Calculated maximum gap near the Fermi level and maximum atomic spin moment of point defects in crystals that contain oxygen

This table collects calculated maximum gap near the Fermi level and maximum atomic spin moment for 14 point defects in crystals that contain oxygen, obtained with HSE06@PBE as implemented in GPAW. All calculations use structures relaxed beforehand with PBEsol.

```
crystal        crystal structure                                                                 defect  max. gap near the Fermi level (eV)  max. spin moment of an atom (μB)
ZrO2                    P4_2/nmc  Zr vacancy, −1.2% biaxial strain in the (001) plane, cell of 23 atoms                                 3.4                             0.406
LaTaO4                    Cmc2_1                                              N-doped, cell of 24 atoms                                 2.2                             0.246
LaN3O6                       R3m                                                                16.7% C                                 2.8                             0.208
YClO                      P4/nmm    Se-doped, −1.5% biaxial strain in the (001) plane, cell of 24 atoms                                 4.1                             0.300
GeO2                    P4_12_12                                             Al-doped, cell of 24 atoms                                 4.6                             0.121
LaYO3                       P3m1                                             Pb-doped, cell of 30 atoms                                 3.6                             0.183
SrAl4O7                     C2/c                             Al vacancy (site 2 of 2), cell of 23 atoms                                 3.2                             0.444
Na2AlGaO4                     Pc                                           Ga vacancy, cell of 31 atoms                                 2.8                             0.395
Al2O3                       R-3c                                              N-doped, cell of 40 atoms                                 4.3                             0.267
SnSiO4                       I-4                                             Bi-doped, cell of 30 atoms                                 2.0                             0.117
LiNbO3                       R-3                                             Pb-doped, cell of 40 atoms                                 3.2                             0.327
NaAl3H6Se2O14               R-3m                                            H vacancy, cell of 25 atoms                                 2.7                             0.432
ZrHfO4                     P-4m2                                           Zr vacancy, cell of 23 atoms                                 3.2                             0.407
Al2SiO5                     Pnma                                             Sn-doped, cell of 32 atoms                                 2.8                             0.224
```

The maximum atomic spin moment ranges from 0.117 μB for Bi-doped SnSiO4 to 0.444 μB for the Al vacancy in SrAl4O7. In this set of crystals, the maximum gap near the Fermi level does not follow the maximum atomic spin moment in any clear way. Split by whether they contain lanthanum, the crystals give mean values of maximum atomic spin moment of 0.212 μB for the 3 that do and 0.313 μB for those that do not.